## Oxygen-doped crystals that contain nitrogen, with calculated distance to the site's neighbours and change in volume per atom

The table below gives distance to the site's neighbours and change in volume per atom for 15 oxygen-doped crystals that contain nitrogen, calculated with MACE-MPA-0 using MACE 0.3.16.

| crystal | crystal structure | defect | mean distance to neighbours (Å) | change in volume (%) |
|---|---|---|---|---|
| Ba3NaN | P6_3/mmc | O-doped, cell of 30 atoms | 2.7874 | −1.894 |
| SrAgN | P4_2/mmc | O-doped, cell of 24 atoms | 2.1213 | 0.142 |
| Ta2NbN3 | P-6m2 | O-doped, cell of 24 atoms | 2.2561 | 0.210 |
| P3N5 | Imm2 | O-doped, cell of 32 atoms | 1.6257 | 2.072 |
| Mg3BN3 | P4/mmm | O-doped, cell of 56 atoms | 2.2078 | −0.671 |
| YScAlInN4 | Cm | O-doped, cell of 32 atoms | 2.4106 | 1.581 |
| InAlN2 | R-3m | O-doped, cell of 28 atoms | 2.2809 | 0.214 |
| ScInN2 | Cm | O-doped, cell of 36 atoms | 2.2515 | 0.387 |
| GaInAsN | P3m1 | O-doped, +2.4% biaxial strain in the (0001) plane, cell of 36 atoms | 2.3728 | 0.121 |
| Li4HN | I4_1/a | O-doped, cell of 60 atoms | 2.0770 | −0.482 |
| CdSiN2 | Pna2_1 | O-doped, cell of 32 atoms | 1.7912 | 0.481 |
| GaInN2 | P3m1 | O-doped, cell of 36 atoms | 2.1868 | 0.642 |
| In2PN | P3m1 | O-doped, cell of 36 atoms | 2.3959 | 1.008 |
| In3AsPN | P3m1 | O-doped, cell of 24 atoms | 2.5795 | 2.689 |
| NaLiAsPN4 | I-4 | O-doped, cell of 32 atoms | 1.7529 | 1.966 |

Of the crystals listed, O-doped Ba3NaN has the largest distance to the site's neighbours (2.7874 Å) and O-doped P3N5 the smallest (1.6257 Å). Sorting by change in volume per atom does not put the crystals in any recognisable order of distance to the site's neighbours. Of the crystals in the table, 7 contain indium. Their distance to the site's neighbours averages 2.3540 Å, while the other crystals average 2.0774 Å.